**Crystals that contain oxygen: band gap and elastic constant C44**

Here are 11 crystals that contain oxygen together with their band gap and elastic constant C44. These values are calculated, not measured: the method is PBE, and the program is VASP.

| crystal | structure | band gap (eV) | C44 (GPa) |
|---|---|---|---|
| MgOsO3 | R-3c | 0.000 | 74.6 |
| LiBiO3 | R-3c | 0.550 | 75.4 |
| MgGeSn2O6 | R3 | 1.909 | 43.9 |
| BaNb2PbO6 | Fm-3m | 0.000 | 43.3 |
| ZrSO | P2_13 | 2.463 | 53.2 |
| Mg5Zn2O7 | I4/mmm | 2.349 | 120.9 |
| ZrO2 | P4_2/nmc | 4.017 | 12.0 |
| SrHfAl2O6 | P4/mmm | 2.137 | 141.6 |
| TaCd2BiO6 | R-3 | 1.996 | 60.5 |
| TiBiO3 | cubic perovskite | 0.000 | 31.1 |
| ScAlAg2O4 | P-3m1 | 1.566 | 16.1 |

If we sort by elastic constant C44, SrHfAl2O6 comes out on top with 141.6 GPa and ZrO2 ends up last with 12.0 GPa. In this set of crystals, knowing the band gap tells us little about the elastic constant C44.

Keep in mind that PBE tends to give band gaps that are smaller than measured values.